**Results for point defects in crystals that contain silicon, density of states near the Fermi level, maximum shift of a host atom and defect formation energy**

Calculated here with r2SCAN in VASP: density of states near the Fermi level, maximum shift of a host atom and defect formation energy of 10 point defects in crystals that contain silicon, one row per crystal.

| crystal | crystal structure | defect | DOS within 0.4 eV of the Fermi level (states/eV per atom) | max. shift of a host atom (Å) | defect formation energy (eV) |
|---|---|---|---|---|---|
| YRu2Si2 | I4/mmm | Ru-on-Y antisite, cell of 25 atoms | 0.5 | 0.1 | 4.69 |
| TaSiC2 | P3m1 | Si vacancy, cell of 35 atoms | 0.3 | 0.4 | 3.02 |
| Si2Ge5Sn | P3m1 | Ge vacancy (next to 4 Si), cell of 31 atoms | 0.2 | 2.1 | 2.75 |
| PdPtSi | I-4m2 | Si-on-Pd antisite, cell of 24 atoms | 0.4 | 0.1 | 2.14 |
| MoSiC2 | P3m1 | C interstitial, cell of 33 atoms | 0.3 | 0.7 | 1.92 |
| Si5C | P2/m | He interstitial, cell of 25 atoms | 0.1 | 0.1 | 1.32 |
| W2Si3Ge | P2/m | Ge-on-Si antisite (next to 1 Ge, 4 Si and 5 W), cell of 24 atoms | 0.1 | 0.0 | 0.76 |
| Si2GeC | P3m1 | Si-on-Ge antisite (site 2 of 2), cell of 32 atoms | 0.1 | 0.0 | −0.27 |
| SiGe2C | P-4m2 | Si-on-C antisite, cell of 32 atoms | 0.0 | 0.3 | −1.65 |
| Si2Ge3C | P3m1 | Si-on-C antisite, cell of 24 atoms | 0.1 | 0.3 | −2.39 |

At the top of the range sits the Ru-on-Y antisite in YRu2Si2, with a defect formation energy of 4.69 eV. The Si-on-C antisite in Si2Ge3C is at the bottom with −2.39 eV. Crystals with a higher density of states near the Fermi level tend to have a higher defect formation energy as well, though not in every case. Compared with the Si vacancy in TaSiC2, the Si-on-Pd antisite in PdPtSi has a higher density of states near the Fermi level, 0.4 states/eV per atom against 0.3 states/eV per atom, and nevertheless a lower defect formation energy, 2.14 eV against 3.02 eV. Defect energies are for neutral defects, with atoms exchanged with the pure elements.